We report change in volume per atom and distance to the site's neighbours of 14 point defects in crystals that contain silicon, all computed with PET-MAD-S 1.6 using UPET 0.3.1.

```
crystal	crystal structure	defect	change in volume (%)	mean distance to neighbours (Å)
YNbSi4	Amm2	Sc-doped, cell of 30 atoms	1.21	2.76
Si3Sn2	R-3m	Sb-doped, cell of 30 atoms	0.26	2.72
Si	diamond	P-doped, cell of 54 atoms	-0.41	2.35
SiGe	P-3m1	4.17% Pb	1.53	2.59
Si8GeC7	Pm	7.14% As	4.59	2.27
Si7C	P-43m	F-doped, cell of 32 atoms	5.31	2.77
W2Si3Ge	Cmmm	Nb-doped, cell of 24 atoms	0.97	2.63
ZrCuSi2	P4/nmm	25% Hf	-0.86	2.85
Cu2SiS3	Cc	Sn-doped, cell of 36 atoms	2.38	2.44
Si7Ge3	C2	Sn-doped, cell of 30 atoms	1.69	2.55
Si5GeC4	I-4m2	25% P	25.42	2.22
Si3Ge4Sn	Pmm2	16.7% In	3.76	2.58
Hf2MoSiC4	P3m1	B-doped, cell of 32 atoms	0.72	2.15
Si3Ge	Cmcm	Al-doped, +2.4% biaxial strain in the (010) plane, cell of 32 atoms	0.48	2.44
```

Distance to the site's neighbours and change in volume per atom show no clear relation in this table.